### Maximum atomic spin moment and substitution energy of point defects in crystals that contain nitrogen

Listed below are 10 point defects in crystals that contain nitrogen with their maximum atomic spin moment and substitution energy, each worked out in Quantum ESPRESSO with PBEsol.

\begin{tabular}{lrrrr}
\hline
crystal & crystal structure & defect & max. spin moment of an atom (μB) & substitution energy (eV) \\
\hline
AlN & wurtzite & Cd-doped, cell of 36 atoms & 0.127 & 6.0 \\
Si2N2O & Cmc2\_1 & Sb-doped, cell of 30 atoms & 0.181 & 6.3 \\
Mg3MoN4 & Pmn2\_1 & Ag-doped, cell of 32 atoms & 0.217 & 4.6 \\
GaAl3N4 & P-43m & C-doped, cell of 32 atoms & 0.292 & 4.8 \\
Si3N4 & I-43d & C-doped, cell of 28 atoms & 0.362 & 3.4 \\
Mg2SiGeN4 & P2\_1 & C-doped, cell of 32 atoms & 0.387 & 4.0 \\
Ge3N4 & P31c & C-doped, cell of 28 atoms & 0.446 & 3.1 \\
Ti2CrCN2 & P-3m1 & O-doped, cell of 24 atoms & 1.907 & -3.6 \\
CrN & I4/mmm & O-doped, cell of 32 atoms & 1.912 & -1.7 \\
Hf4CrN5 & I4/m & C-doped, cell of 30 atoms & 2.022 & 1.7 \\
\hline
\end{tabular}

No crystal here goes above the maximum atomic spin moment of C-doped Hf4CrN5, which is 2.022 μB, or below that of Cd-doped AlN, which is 0.127 μB. As a rule of thumb, the substitution energy tends to be lower where the maximum atomic spin moment is larger. There are exceptions.

Not all crystals follow this pattern. The maximum atomic spin moment is larger for C-doped Hf4CrN5 (2.022 μB) than for O-doped Ti2CrCN2 (1.907 μB), whereas the substitution energy of C-doped Hf4CrN5 (1.7 eV) is higher than that of O-doped Ti2CrCN2 (-3.6 eV). If we split the table, the 3 crystals that contain chromium come to a mean maximum atomic spin moment of 1.947 μB, against 0.287 μB for all others. The defects are neutral, and their energies are given for atoms exchanged with the pure elements.